# A table of minimum optical phonon frequency and maximum zone-centre phonon frequency without LO shift for crystals that contain nickel

For 9 crystals that contain nickel, the minimum optical phonon frequency and maximum zone-centre phonon frequency without LO shift were calculated with PET-OMat-S, using UPET. The results are gathered in the table below.

```
crystal            min. optical phonon at Γ (cm⁻¹)  max. phonon at Γ, no LO shift (cm⁻¹)
InNiAg (P6_3/mmc)                            −60.4                                   197
HfNi4Sn (F-43m)                              −28.0                                   350
MnCo8Ni (P3m1)                                48.2                                   275
SrNi2O3 (Cmmm)                               100.4                                   597
TiAlNi2 (Heusler)                            107.4                                   316
ZnNiAuPd (F-43m)                             113.9                                   187
Fe4Ni3Pt (C2/m)                              116.9                                   286
AlCoNiPt (Pmmm)                              119.8                                   306
Al3NiCu (P3m1)                               159.5                                   373
```

Knowing the maximum zone-centre phonon frequency without LO shift of a crystal here tells us little about its minimum optical phonon frequency. The table gives the phonon frequencies of the structure. Negative values here are imaginary frequencies, which indicate that the structure is not stable in this arrangement.